Density, mean nearest-neighbour distance and formation energy of crystals that contain zinc

Calculations with PBE in VASP give the density, mean nearest-neighbour distance and formation energy for the 10 crystals that contain zinc in the table below.

```
crystal             density (g/cm³)  mean nearest-neighbour distance (Å)  formation energy (eV/atom)
Mg2ZnCd3O6 (Cm)                5.23                                 2.05                       -1.61
Zn3TeO2 (Cmc2_1)               5.95                                 2.14                       -0.98
Zn6GaSb (P-6m2)                6.65                                 2.75                        0.12
MgZnMo2O8 (P2)                 5.02                                 1.87                       -2.06
Mg2ZnCdO4 (Imm2)               5.50                                 2.12                       -1.86
HgZnTe2 (R3m)                  6.53                                 2.73                       -0.29
MgZn5Pb2Te8 (P3m1)             5.45                                 2.75                       -0.42
SrZnGa2Pd (I-4m2)              6.32                                 2.74                       -0.51
ZnHg2Se3 (C2)                  7.14                                 2.52                       -0.30
ZnCdSeS (Pmm2)                 4.85                                 2.46                       -0.67
```

In most of the table, the mean nearest-neighbour distance grows with the formation energy, so that a higher formation energy tends to come with a larger mean nearest-neighbour distance. HgZnTe2 and MgZn5Pb2Te8 go against the tendency. Although the formation energy of HgZnTe2 is higher (-0.29 eV/atom versus -0.42 eV/atom), its mean nearest-neighbour distance is smaller than that of MgZn5Pb2Te8 (2.73 Å versus 2.75 Å).

PBE usually gives volumes slightly larger than measured, and so densities slightly too low.